This entry lists 9 crystals of space group I-4m2 that contain sulfur together with their elastic constant C44, bulk modulus, Young's modulus and refractive index, which I obtained from PBEsol calculations in VASP 6.6.1.

\begin{tabular}{lrrrr}
\hline
crystal & C44 (GPa) & bulk modulus (GPa) & Young's modulus (GPa) & long-wavelength refractive index \\
\hline
Mg3Te2S & 18 & 42 & 35 & 2.301 \\
MgScS2I & 14 & 53 & 38 & 2.364 \\
Mg3Se2S & 24 & 51 & 43 & 2.131 \\
Mg2CdS3 & 27 & 59 & 49 & 2.170 \\
Mg4CdS5 & 27 & 59 & 49 & 2.114 \\
Mg2Zn3SeS4 & 26 & 67 & 62 & 2.317 \\
MgZn2Se2S & 29 & 63 & 62 & 2.452 \\
Zn2CdS3 & 37 & 72 & 72 & 2.492 \\
Zn2BeSeS2 & 49 & 79 & 99 & 2.500 \\
\hline
\end{tabular}

In this set the refractive index is lowest for Mg4CdS5 (2.114) and highest for Zn2BeSeS2 (2.500). There is a tendency for the bulk modulus to be higher in crystals whose refractive index is higher, but it does not hold for every pair. Mg3Te2S does not fit this: its refractive index is higher than that of Mg4CdS5 (2.301 against 2.114), yet its bulk modulus is lower (42 GPa against 59 GPa). I get a mean refractive index of 2.440 for the 4 crystals that contain zinc and 2.216 for the remaining ones.